# Change in volume per atom, distance to the site's neighbours and maximum gap near the Fermi level across point defects in crystals that contain zinc

Here are change in volume per atom, distance to the site's neighbours and maximum gap near the Fermi level for 9 point defects in crystals that contain zinc. None of these are measured. They were calculated with PBE in VASP.

| crystal | crystal structure | defect | change in volume (%) | mean distance to neighbours (Å) | max. gap near the Fermi level (eV) |
|---|---|---|---|---|---|
| ZnS | P6_3mc | 6.25% P | 0.1 | 2.3346 | 1.75 |
| ZnCdSeS | Pmm2 | 12.5% Al, +2% biaxial strain in the (010) plane | 0.6 | 2.3933 | 0.86 |
| Zn3TeSeS | P3m1 | I-doped, cell of 36 atoms | 3.4 | 2.8608 | 0.43 |
| ZnSe | wurtzite | 5.56% Al, +2% biaxial strain in the (0001) plane | -0.1 | 2.4675 | 1.06 |
| Li2ZnSnS4 | I-4 | Ga-doped, cell of 32 atoms | -1.7 | 2.3093 | 2.15 |
| Zn2SeS | P-4m2 | Cl-doped, +3% biaxial strain in the (001) plane, cell of 32 atoms | 1.4 | 2.6593 | 1.27 |
| ZnO | wurtzite | 12.5% Ga | 1.3 | 1.9252 | 0.51 |
| Zn5Se2S3 | Cm | 10% Ga | 2.4 | 2.4970 | 1.11 |
| ZnSiN2 | P3m1 | In-doped, cell of 36 atoms | 2.7 | 2.1061 | 0.47 |

The change in volume per atom ranges from -1.7 % for Ga-doped Li2ZnSnS4 to 3.4 % for I-doped Zn3TeSeS. Crystals with a larger maximum gap near the Fermi level mostly have a smaller change in volume per atom. Cl-doped Zn2SeS and ZnCdSeS with 12.5% Al are one exception. The maximum gap near the Fermi level of Cl-doped Zn2SeS is larger (1.27 eV against 0.86 eV). But its change in volume per atom is larger (1.4 % against 0.6 %). The same happens with Zn5Se2S3 with 10% Ga and ZnO with 12.5% Ga. Here Zn5Se2S3 with 10% Ga has a larger maximum gap near the Fermi level of 1.11 eV, while ZnO with 12.5% Ga has 0.51 eV. Still, the change in volume per atom of Zn5Se2S3 with 10% Ga is larger: 2.4 %, compared with 1.3 % for ZnO with 12.5% Ga.